**Change in volume per atom, substitution energy and distance to the site's neighbours of arsenic-doped crystals**

The numbers in this table are calculated, not measured: change in volume per atom, substitution energy and distance to the site's neighbours for 13 arsenic-doped crystals, from LDA runs in VASP 6.6.1.

```
crystal     crystal structure                                                              defect  change in volume (%)  substitution energy (eV)  mean distance to neighbours (Å)
SiO2                 P4_2/mnm                                          As-doped, cell of 24 atoms                  4.55                      6.96                             1.92
AlN                  wurtzite                                          As-doped, cell of 36 atoms                  4.77                      5.79                             2.24
Al2CS                     R3m  As-doped, −2% biaxial strain in the (0001) plane, cell of 28 atoms                  1.31                     -0.04                             2.35
ZnS                       R3m                                          As-doped, cell of 24 atoms                  1.10                      2.63                             2.36
Zn5CdTe3S3               P3m1                                          As-doped, cell of 36 atoms                 -2.11                      0.46                             2.38
SiGe                    P-3m1                                          As-doped, cell of 32 atoms                  0.08                      0.46                             2.43
Ge3Sn                  Pmn2_1                                          As-doped, cell of 32 atoms                 -0.80                      0.28                             2.52
Mg6SeS5                  P3m1                                          As-doped, cell of 48 atoms                  0.13                      2.83                             2.55
GaInSb2                   R3m                                          As-doped, cell of 28 atoms                 -1.46                     -0.04                             2.55
Mg3SeS2                 P-3m1                                          As-doped, cell of 24 atoms                  0.14                      2.35                             2.67
Sn2SeS3                  P3m1                                          As-doped, cell of 24 atoms                 -0.38                      1.49                             2.71
Sn4SeS7                   R3m                                          As-doped, cell of 24 atoms                  0.09                      1.99                             2.71
La2Sb                  I4/mmm                                          As-doped, cell of 30 atoms                 -1.26                     -0.22                             3.21
```

The substitution energy of As-doped SiO2 is highest in the table at 6.96 eV, while that of As-doped La2Sb is lowest at -0.22 eV. There is a general tendency for a larger change in volume per atom to come with a higher substitution energy. As-doped Al2CS and As-doped Sn2SeS3 don't fit this. The change in volume per atom of As-doped Al2CS is larger (1.31 % vs. -0.38 %), but its substitution energy of -0.04 eV is lower than the 1.49 eV of As-doped Sn2SeS3. Defect energies are for neutral defects, with atoms exchanged with the pure elements.